Calculated work function and density of states near the Fermi level for sheets that contain tungsten

For 10 sheets that contain tungsten, work function and density of states near the Fermi level were calculated with LDA using GPAW and are tabulated below. All calculations used structures relaxed earlier with r2SCAN+D3(BJ).

| crystal | form | work function (eV) | DOS within 0.2 eV of the Fermi level (states/eV per atom) |
|---|---|---|---|
| W2N3 | 2 layers | 7.361 | 0.423 |
| NbWS4 | 2 layers | 6.205 | 0.462 |
| TaWS4 | 2 layers | 6.183 | 0.431 |
| VWS4 | 2 layers | 6.167 | 0.498 |
| TaWMoS6 | 2 layers | 6.074 | 0.318 |
| HfWSe4 | 2 layers | 5.845 | 0.519 |
| NbW3Se4S4 | single layer | 5.751 | 0.367 |
| NbWSe4 | 2 layers | 5.695 | 0.523 |
| WMoTe4 | 2 layers | 4.774 | 0.211 |
| ReWS4 | 2 layers | 4.507 | 0.479 |

Work function and density of states near the Fermi level show no clear relation in this table. At 0.523 states/eV per atom, the density of states near the Fermi level of NbWSe4 is the highest density of states near the Fermi level in the table. At 0.211 states/eV per atom, that of WMoTe4 is the lowest density of states near the Fermi level.